### Computed Debye temperature and refractive index of crystals that contain scandium

The table lists the Debye temperature and refractive index of 7 crystals that contain scandium, which we calculate with PBEsol in Quantum ESPRESSO.

| crystal | elastic Debye temperature (K) | long-wavelength refractive index |
|---|---|---|
| ScAlO3 (R3c) | 787 | 2.056 |
| Sc2AlGaN4 (P3m1) | 568 | 2.486 |
| ScAl2N3 (I-4m2) | 671 | 2.358 |
| ScAlN2 (P-4m2) | 604 | 2.441 |
| ScInN2 (I4_1/amd) | 605 | 3.080 |
| ScAl5N6 (R3) | 796 | 2.246 |
| ScAlGa2N4 (P-4m2) | 567 | 2.443 |

The Debye temperature reaches its maximum for ScAl5N6 (796 K) and its minimum for ScAlGa2N4 (567 K). Crystals with a higher Debye temperature mostly have a lower refractive index. An exception is ScInN2, whose Debye temperature of 605 K is higher than that of ScAlGa2N4 (567 K), while its refractive index, 3.080, is higher than that of ScAlGa2N4, 2.443. A Debye temperature of 604 K for ScAlN2 and 605 K for ScInN2 puts the two close together, but the refractive index sets them apart: 2.441 against 3.080.